# Calculated defect formation energy and maximum gap near the Fermi level of point defects in crystals that contain tellurium

The table lists defect formation energy and maximum gap near the Fermi level for 14 point defects in crystals that contain tellurium, calculated with PBE in GPAW.

| crystal | crystal structure | defect | defect formation energy (eV) | max. gap near the Fermi level (eV) |
|---|---|---|---|---|
| WTeO6 | R-3 | W vacancy, +1% biaxial strain in the (0001) plane, cell of 31 atoms | 17.416 | 0.349 |
| MgZn3Te4 | P-43m | Mg vacancy, cell of 31 atoms | 3.113 | 1.179 |
| Cd5Te3Se2 | Cm | Cd-on-Te antisite (site 3 of 3), cell of 30 atoms | 2.778 | 0.459 |
| Zn3TeSeS | P3m1 | Te vacancy, cell of 23 atoms | 2.651 | 0.870 |
| Cd5HgTe3S3 | Pm | Te vacancy (site 2 of 3), cell of 23 atoms | 2.311 | 0.449 |
| Cd2TeSe | P-4m2 | Cd-on-Te antisite, cell of 32 atoms | 2.296 | 0.517 |
| ZnTe | wurtzite | Te vacancy, +1% biaxial strain in the (0001) plane, cell of 35 atoms | 2.074 | 1.278 |
| SnPbTeS | R3m | Te vacancy, cell of 27 atoms | 1.940 | 0.438 |
| RbFeTe2 | C2/c | Te vacancy, cell of 31 atoms | 1.568 | 0.336 |
| CdTe | wurtzite | Te-on-Cd antisite, cell of 36 atoms | 1.276 | 0.362 |
| ScSb3Te4Se2 | – | Se-on-Sb antisite (site 1 of 3), sheet, cell of 20 atoms | 0.893 | 0.521 |
| Pb3TeSeS | P3m1 | S-on-Se antisite, cell of 24 atoms | 0.092 | 0.537 |
| Zn4TeSeS2 | Pm | S-on-Se antisite, cell of 32 atoms | -0.100 | 0.811 |
| Pb4TeSeS2 | R3m | Se-on-Te antisite, cell of 32 atoms | -0.311 | 0.367 |

Of all entries, the Te vacancy in ZnTe has the largest maximum gap near the Fermi level, 1.278 eV, and the Te vacancy in RbFeTe2 the smallest, 0.336 eV. Knowing the maximum gap near the Fermi level of a crystal here says little about its defect formation energy. Of the crystals listed, 4 contain zinc. Their mean maximum gap near the Fermi level is 1.034 eV, that of the others 0.433 eV. All defects here carry no charge, and their energies assume exchange of atoms with the pure elements.